Computed density of states near the Fermi level and volume per atom for a set of crystals of space group R-3m

The table lists the density of states near the Fermi level and volume per atom of 17 crystals of space group R-3m, calculated with LDA in CP2K 2026.2. Unlike the other columns, the mean atomic mass requires no calculation beyond the formula.

```
crystal,DOS within 0.2 eV of the Fermi level (states/eV per atom),volume per atom (Å³),mean atomic mass (u)
TiSnC2,0.199,11.2,48
Cd6BiAs3,0.418,25.2,111
NaTiS2,0.598,16.9,34
HgCdTe2,0.523,26.7,142
GaInTe2,0.403,26.4,110
NaTiSe2,0.676,19.6,57
Zr2PC,0.336,14.9,56
GaInSb2,0.560,24.8,107
CoNiO2,0.544,9.0,37
Si3Sn2,0.102,24.4,64
NaTiO2,0.455,9.9,26
ZnAg,0.279,15.0,87
Fe3Pb2,0.627,16.1,116
MgSe2,0.117,24.4,61
GaAlAs2,0.496,18.1,62
Zr5C2O3,0.391,11.9,53
Si4C,0.153,15.3,25
```

Crystals with a higher mean atomic mass tend to have a larger volume per atom. Counter to this, Fe3Pb2 combines a higher mean atomic mass than Si3Sn2 (116 u against 64 u) with a smaller volume per atom (16.1 Å³ against 24.4 Å³).

Comparison of TiSnC2 with Si4C gives a further exception. For mean atomic mass, TiSnC2 gives 48 u and Si4C gives 25 u, so TiSnC2 has the higher mean atomic mass. For volume per atom, TiSnC2 gives 11.2 Å³ and Si4C gives 15.3 Å³, so the volume per atom of TiSnC2 is smaller. Values of volume per atom along a group: NaTiO2 9.9 Å³, NaTiS2 16.9 Å³, NaTiSe2 19.6 Å³. Each step down the group increases the volume per atom. Of the crystals listed, HgCdTe2 has the largest volume per atom (26.7 Å³) and CoNiO2 the smallest (9.0 Å³).